This table holds change in volume per atom and distance to the site's neighbours of 11 point defects in crystals that contain silicon. None of it is measured. I calculated everything with rSCAN in GPAW.

```
crystal,crystal structure,defect,change in volume (%),mean distance to neighbours (Å)
SiC,Imm2,"25% N, +2.25% biaxial strain in the (110) plane",-1.8,1.933
Si3GeC2,Cmc2_1,"As-doped, cell of 24 atoms",6.2,2.323
Co2PdPtSi2,P-4m2,25% Cu,1.5,2.378
VCoSi,half-Heusler,25% Ti,2.1,2.400
Si,diamond,6.25% Al,1.7,2.412
CoSi,R3,"25% Fe, +1.6% biaxial strain in the (111) plane",0.0,2.525
Si5Ge3,P-43m,20% In,8.3,2.539
W4Si5Ge3,Amm2,25% Mo,-0.1,2.644
Co4SiGe3,R3,"25% Zn, +1% biaxial strain in the (0001) plane",4.0,2.660
PtSi,Pnma,25% Zn,0.3,2.685
TiWSi2,P-6m2,25% Ga,1.2,2.836
```

The distance to the site's neighbours ranges from 1.933 Å for SiC with 25% N to 2.836 Å for TiWSi2 with 25% Ga. The distance to the site's neighbours does not track the change in volume per atom here, as far as I can see.